**Table of density of states near the Fermi level and density: crystals of space group Fmmm**

Using VASP at the r2SCAN level, I obtained the density of states near the Fermi level and density of 9 crystals of space group Fmmm, as listed below. The mean atomic mass is not a result of my calculations. It follows directly from the formula.

\begin{tabular}{lrrr}
\hline
crystal & DOS within 0.2 eV of the Fermi level (states/eV per atom) & density (g/cm³) & mean atomic mass (u) \\
\hline
Rb2Cu3S4 & 0.863 & 3.77 & 54.4 \\
ScNbSi & 0.466 & 5.21 & 55.3 \\
Zn & 0.224 & 7.32 & 65.4 \\
GaAuTeS & 0.573 & 7.84 & 106.6 \\
Nb3W2 & 0.825 & 12.60 & 129.3 \\
Pb2TeS & 0.161 & 8.17 & 143.5 \\
AgSnPb & 0.383 & 9.60 & 144.6 \\
Ta2W3 & 0.567 & 18.21 & 182.7 \\
Re2W & 0.843 & 20.25 & 185.4 \\
\hline
\end{tabular}

In this table Re2W has the highest density, 20.25 g/cm³, and Rb2Cu3S4 the lowest, 3.77 g/cm³. In most cases, the crystal with the higher mean atomic mass also has the higher density. Not every pair follows this. For Pb2TeS the mean atomic mass is 143.5 u and for Nb3W2 it is 129.3 u, so Pb2TeS has the higher mean atomic mass, yet the density of Pb2TeS, 8.17 g/cm³, is lower than that of Nb3W2, 12.60 g/cm³. I find Pb2TeS less dense than Nb3W2 despite its heavier atoms. This follows from the room each atom occupies, 29.2 Å³ in Pb2TeS against 17.0 Å³ in Nb3W2. The mean density is 17.02 g/cm³ among the 3 crystals that contain tungsten and 6.99 g/cm³ among the others.